# Crystals of three elements: minimum direct gap, density and volume per atom

The following table gathers 10 crystals of three elements, together with their minimum direct gap, density and volume per atom as calculated at the r2SCAN level in VASP. Unlike the other columns, the mean atomic mass was not calculated but simply follows from the formula of each crystal.

| crystal | structure | minimum direct gap (eV) | density (g/cm³) | volume per atom (Å³) | mean atomic mass (u) |
|---|---|---|---|---|---|
| HfPdGe | half-Heusler | 1.80 | 10.511 | 18.8 | 119.18 |
| AgBiO2 | P4mm | 0.96 | 9.386 | 15.4 | 87.21 |
| K3LaBr6 | Fm-3m | 4.48 | 2.834 | 43.1 | 73.56 |
| La2WO6 | P2_12_12_1 | 3.74 | 6.920 | 14.9 | 61.96 |
| GaIn4N5 | I-4 | 0.20 | 6.763 | 14.7 | 59.90 |
| Mg2PbS3 | P-3m1 | 2.46 | 4.769 | 20.4 | 58.66 |
| Mg3ZnSe4 | P3m1 | 2.54 | 3.724 | 25.3 | 56.77 |
| Zn3BeS4 | P3m1 | 3.22 | 3.781 | 18.3 | 41.67 |
| MgZn5O6 | P3m1 | 1.48 | 5.217 | 11.9 | 37.27 |
| NaBrO3 | P2_13 | 5.06 | 3.403 | 14.7 | 30.18 |

Of all the crystals here, HfPdGe has the highest density (10.511 g/cm³), while K3LaBr6 has the lowest (2.834 g/cm³). As a rule, though not without exceptions, the crystals whose minimum direct gap is larger are those whose density is lower. Contrary to this tendency, HfPdGe has a larger minimum direct gap than GaIn4N5 (1.80 eV against 0.20 eV), while its density is higher (10.511 g/cm³ against 6.763 g/cm³).